Results: mean nearest-neighbour distance, work function and surface energy of films with (001) faces that contain silicon

Below are the mean nearest-neighbour distance, work function and surface energy of 14 films with (001) faces that contain silicon. Every value was computed with PBEsol using VASP 6.6.1.

```
crystal,crystal structure,film,mean nearest-neighbour distance (Å),work function (eV),surface energy (J/m²)
CaSi(001),Cmcm,9.7 Å,2.7276,3.458,0.9
CoNi2Si6(001),Immm,11.3 Å,2.2942,4.908,1.6
HfTiSi(001),Cmcm,8.6 Å,2.6448,3.906,1.6
TiNbSi4(001),C2/m,21.5 Å,2.4821,4.451,1.7
ZrSi2(001),Fddd,8.9 Å,2.5423,3.394,1.9
NiRuSi2(001),P2_1,9.1 Å,2.3538,4.452,2.2
CoRuSi2(001),P2_1,4.6 Å,2.3327,4.659,2.2
CoIrSiGe(001),P2_1,14.1 Å,2.3472,4.978,2.2
Ni2Si(001),Pnma,7.0 Å,2.2798,4.611,2.3
NbWSi4(001),I4_1/amd,8.0 Å,2.5312,4.341,2.4
CoNiSi(001),Pnma,10.5 Å,2.2695,4.735,2.5
ZrPtSi(001),Pnma,11.3 Å,2.5529,3.922,2.6
OsSi(001),P2_13,7.1 Å,2.3880,4.931,2.8
W3Si4Ge2(001),C2/m,9.0 Å,2.5391,4.196,2.9
```

- CaSi(001) has the largest mean nearest-neighbour distance in the table, at 2.7276 Å, while CoNiSi(001) has the smallest mean nearest-neighbour distance, at 2.2695 Å.
- On the whole, crystals with a larger work function have a smaller mean nearest-neighbour distance, though the trend is not strict.
- Comparing OsSi(001) and Ni2Si(001) shows an exception. The work function is larger for OsSi(001) (4.931 eV) than for Ni2Si(001) (4.611 eV). The mean nearest-neighbour distance, however, is larger for OsSi(001) (2.3880 Å) than for Ni2Si(001) (2.2798 Å).